**Calculated formation energy and band gap for crystals that contain sulfur**

For 14 crystals that contain sulfur we calculated formation energy and band gap with PBEsol+D3, using SIESTA 5.4.2, and collected the results in the table. Unlike the other columns, the mean atomic mass comes from the formula and was not calculated.

<table>
<tr><th>crystal</th><th>structure</th><th>mean atomic mass (u)</th><th>formation energy (eV/atom)</th><th>band gap (eV)</th></tr>
<tr><td>Mg4TeS3</td><td>P3m1</td><td>40.1</td><td>-1.33</td><td>1.4</td></tr>
<tr><td>MgCd2S3</td><td>I-4m2</td><td>57.6</td><td>-1.03</td><td>1.9</td></tr>
<tr><td>KHS</td><td>P2_1/m</td><td>24.1</td><td>-0.96</td><td>3.3</td></tr>
<tr><td>AlAgS2</td><td>I-42d</td><td>49.7</td><td>-0.88</td><td>2.1</td></tr>
<tr><td>CdS</td><td>wurtzite</td><td>72.2</td><td>-0.72</td><td>1.4</td></tr>
<tr><td>Cd2PbS3</td><td>I-4m2</td><td>88.0</td><td>-0.62</td><td>1.3</td></tr>
<tr><td>In4Se3S</td><td>P2_1</td><td>91.0</td><td>-0.58</td><td>0.3</td></tr>
<tr><td>In4TeSe2S</td><td>P3m1</td><td>97.1</td><td>-0.47</td><td>0.2</td></tr>
<tr><td>Ga4Te2SeS</td><td>P3m1</td><td>80.6</td><td>-0.44</td><td>0.2</td></tr>
<tr><td>Zn4Te3S</td><td>Pmm2</td><td>84.5</td><td>-0.34</td><td>1.1</td></tr>
<tr><td>CdHgTeS</td><td>R3m</td><td>118.2</td><td>-0.32</td><td>0.0</td></tr>
<tr><td>Sb4Te5S</td><td>Pm</td><td>115.7</td><td>-0.16</td><td>0.0</td></tr>
<tr><td>AgAuS</td><td>Cmcm</td><td>112.3</td><td>0.04</td><td>0.0</td></tr>
<tr><td>SiPbCS</td><td>R3m</td><td>69.8</td><td>0.42</td><td>0.5</td></tr>
</table>

The 3 crystals that contain selenium have a mean band gap of 0.2 eV. The others average 1.2 eV. The mean atomic mass and the band gap tend to move in opposite directions: a higher mean atomic mass usually comes with a smaller band gap. An exception appears with Cd2PbS3 (mean atomic mass 88.0 u, band gap 1.3 eV) and Ga4Te2SeS (mean atomic mass 80.6 u, band gap 0.2 eV): the crystal with the higher mean atomic mass, Cd2PbS3, has the larger band gap. Calculated with PBEsol+D3, band gaps are typically smaller than measured.